Listed in the table are the maximum atomic spin moment and maximum gap near the Fermi level of 12 point defects in crystals that contain hafnium, computed with LDA using the SIESTA 5.4.2 code. Keep in mind that a different method, PBE, was used to relax the crystal structures before these calculations were done.

| crystal | crystal structure | defect | max. spin moment of an atom (μB) | max. gap near the Fermi level (eV) |
|---|---|---|---|---|
| Li2HfF6 | P-31m | Hf-on-Li antisite, cell of 27 atoms | 0.39 | 4.71 |
| HfSiO4 | I4_1/amd | Si vacancy, cell of 35 atoms | 0.83 | 4.16 |
| HfGeO4 | I4_1/a | Al-doped, cell of 24 atoms | 0.12 | 3.87 |
| SrHfO3 | cubic perovskite | Hf vacancy, cell of 39 atoms | 0.39 | 3.56 |
| HfO2 | P4_2/nmc | Hf vacancy, +1% biaxial strain in the (001) plane, cell of 23 atoms | 0.62 | 3.53 |
| ZrHfO4 | P-4m2 | Zr vacancy, cell of 23 atoms | 0.66 | 3.28 |
| ZrHfGe2O8 | I-4 | Ge vacancy (site 1 of 2), cell of 23 atoms | 0.66 | 3.24 |
| Zr3HfO8 | P-42m | Zr vacancy (site 2 of 2), cell of 23 atoms | 0.66 | 3.13 |
| Ba2HfTiO6 | Amm2 | 8.33% N | 0.75 | 1.80 |
| KLiHfN2 | P-4m2 | Li vacancy, cell of 29 atoms | 0.09 | 1.61 |
| HfNCl | – | V-doped, sheet, cell of 24 atoms | 0.91 | 1.57 |
| HfSi2N4 | Cc | C-doped, cell of 28 atoms | 0.52 | 1.01 |

Of all the crystals in the table, the Hf-on-Li antisite in Li2HfF6 has the largest maximum gap near the Fermi level, at 4.71 eV, and C-doped HfSi2N4 the smallest maximum gap near the Fermi level, at 1.01 eV. In this table the maximum gap near the Fermi level and the maximum atomic spin moment show no clear relation to each other.